Table of density, bulk modulus and transverse speed of sound for crystals that contain boron

Listed are 19 crystals that contain boron with their density, bulk modulus and transverse speed of sound, all computed at the PET-OMAD-S level in UPET.

```json
[
  {"crystal": "MgTi3B8", "structure": "P6/mmm", "density (g/cm³)": 4.103, "bulk modulus (GPa)": 204.32, "transverse speed of sound (km/s)": 7.298},
  {"crystal": "VAlB", "structure": "Cmcm", "density (g/cm³)": 4.592, "bulk modulus (GPa)": 181.33, "transverse speed of sound (km/s)": 5.880},
  {"crystal": "TiNb2B6", "structure": "R-3m", "density (g/cm³)": 6.214, "bulk modulus (GPa)": 236.77, "transverse speed of sound (km/s)": 5.771},
  {"crystal": "Nb2VB6", "structure": "R-3m", "density (g/cm³)": 6.401, "bulk modulus (GPa)": 245.32, "transverse speed of sound (km/s)": 5.552},
  {"crystal": "HfTiB4", "structure": "Immm", "density (g/cm³)": 8.179, "bulk modulus (GPa)": 235.33, "transverse speed of sound (km/s)": 5.236},
  {"crystal": "Mg4AlInB12", "structure": "Immm", "density (g/cm³)": 3.558, "bulk modulus (GPa)": 163.74, "transverse speed of sound (km/s)": 4.817},
  {"crystal": "Ga3BN4", "structure": "P-43m", "density (g/cm³)": 5.863, "bulk modulus (GPa)": 219.85, "transverse speed of sound (km/s)": 4.633},
  {"crystal": "Mn2B", "structure": "I4/mcm", "density (g/cm³)": 7.863, "bulk modulus (GPa)": 305.00, "transverse speed of sound (km/s)": 4.620},
  {"crystal": "B5As2PN2", "structure": "R3m", "density (g/cm³)": 4.354, "bulk modulus (GPa)": 183.54, "transverse speed of sound (km/s)": 4.469},
  {"crystal": "Lu2ZrB6", "structure": "R-3m", "density (g/cm³)": 8.942, "bulk modulus (GPa)": 174.25, "transverse speed of sound (km/s)": 4.292},
  {"crystal": "InBN2", "structure": "I-42d", "density (g/cm³)": 6.679, "bulk modulus (GPa)": 221.56, "transverse speed of sound (km/s)": 4.247},
  {"crystal": "V3B3N8", "structure": "P-6", "density (g/cm³)": 3.700, "bulk modulus (GPa)": 211.48, "transverse speed of sound (km/s)": 4.232},
  {"crystal": "AlB4Sb2As3", "structure": "Imm2", "density (g/cm³)": 5.283, "bulk modulus (GPa)": 100.28, "transverse speed of sound (km/s)": 3.675},
  {"crystal": "InB3As4", "structure": "P-43m", "density (g/cm³)": 5.463, "bulk modulus (GPa)": 102.57, "transverse speed of sound (km/s)": 3.131},
  {"crystal": "Ti3PbB", "structure": "Pm-3m", "density (g/cm³)": 7.481, "bulk modulus (GPa)": 123.48, "transverse speed of sound (km/s)": 3.035},
  {"crystal": "In3BP4", "structure": "P-43m", "density (g/cm³)": 4.699, "bulk modulus (GPa)": 80.33, "transverse speed of sound (km/s)": 2.898},
  {"crystal": "Ga3InB2As6", "structure": "P3m1", "density (g/cm³)": 5.406, "bulk modulus (GPa)": 73.79, "transverse speed of sound (km/s)": 2.717},
  {"crystal": "InBSbN", "structure": "P3m1", "density (g/cm³)": 6.369, "bulk modulus (GPa)": 95.73, "transverse speed of sound (km/s)": 2.559},
  {"crystal": "AlIn2BSb4", "structure": "Cm", "density (g/cm³)": 5.519, "bulk modulus (GPa)": 51.48, "transverse speed of sound (km/s)": 2.064}
]
```

Mn2B has the highest bulk modulus in the table (305.00 GPa), AlIn2BSb4 the lowest bulk modulus (51.48 GPa). A higher bulk modulus tends to go with a higher transverse speed of sound. Mn2B is an exception: its bulk modulus is higher than that of MgTi3B8 (305.00 GPa against 204.32 GPa), yet its transverse speed of sound is lower (4.620 km/s against 7.298 km/s).